**Calculated Debye temperature, longitudinal speed of sound and minimum optical phonon frequency for crystals with the cubic perovskite structure**

For 10 crystals with the cubic perovskite structure, the Debye temperature, longitudinal speed of sound and minimum optical phonon frequency were calculated at the PBEsol level in VASP. The results are tabulated below.

| crystal | elastic Debye temperature (K) | longitudinal speed of sound (km/s) | min. optical phonon at Γ (cm⁻¹) |
|---|---|---|---|
| SrCuH3 | 467.3 | 5.252 | 120 |
| KTaSe3 | 272.6 | 4.494 | 58 |
| CsHgF3 | 202.5 | 3.487 | 58 |
| KHgCl3 | 169.4 | 3.433 | -47 |
| BaNaF3 | 350.9 | 4.685 | -71 |
| RuPbO3 | 385.1 | 5.375 | -85 |
| CaNbO3 | 536.8 | 7.685 | -89 |
| NaCdF3 | 289.1 | 4.809 | -126 |
| PbZrO3 | 437.3 | 5.880 | -133 |
| MgSnO3 | 547.6 | 7.278 | -250 |

In most cases, the crystals with the higher longitudinal speed of sound showed the lower minimum optical phonon frequency. Against the tendency, SrCuH3 shows a higher longitudinal speed of sound than KHgCl3 (5.252 km/s vs. 3.433 km/s), while its minimum optical phonon frequency is higher (120 cm⁻¹ vs. -47 cm⁻¹). SrCuH3 came out with the highest minimum optical phonon frequency, 120 cm⁻¹. At the other end, MgSnO3 gave -250 cm⁻¹. The mean minimum optical phonon frequency was -139 cm⁻¹ among the 4 crystals that contain oxygen and -1 cm⁻¹ among the rest.

In the phonon table, imaginary frequencies were recorded as negative values. Any such value indicated that the structure was not stable in the form calculated.